# Films that contain oxygen: minimum direct gap and electron affinity

For 10 films that contain oxygen, the minimum direct gap and electron affinity were calculated at the PBE+D3(BJ) level in SIESTA. The results are tabulated below.

| crystal | crystal structure | film | minimum direct gap (eV) | electron affinity (eV) |
|---|---|---|---|---|
| GaInO3(10-11) | R-3 | 8.6 Å | 0.958 | 5.2 |
| Ag2O(111) | Pn-3m | 8.3 Å | 0.601 | 4.5 |
| BaBiBrO2(100) | I4mm | 8.1 Å | 1.907 | 2.9 |
| Ba2LaSbO6(010) | C2/m | 9.1 Å | 2.137 | 2.6 |
| MgSiO3(10-11) | R-3 | 8.0 Å | 3.165 | 2.1 |
| RbAlO2(010) | Pna2_1 | 4.0 Å | 2.286 | 1.8 |
| Li2O(110) | antifluorite | 4.9 Å | 3.365 | 1.5 |
| La2O3(0001) | P-3m1 | 5.9 Å | 4.115 | 1.4 |
| KCaCO3F(11-20) | P-6m2 | 7.6 Å | 4.237 | 1.3 |
| Li2SO4(100) | P2_1/c | 8.1 Å | 5.976 | 1.3 |

The upper end of the minimum direct gap range was 5.976 eV, for Li2SO4(100). The lower end was 0.601 eV, for Ag2O(111). In most cases, the crystals with the larger minimum direct gap showed the smaller electron affinity. GaInO3(10-11) and Ag2O(111) went against this trend. GaInO3(10-11) had the larger minimum direct gap of the two (0.958 eV against 0.601 eV), yet its electron affinity was larger: 5.2 eV against 4.5 eV.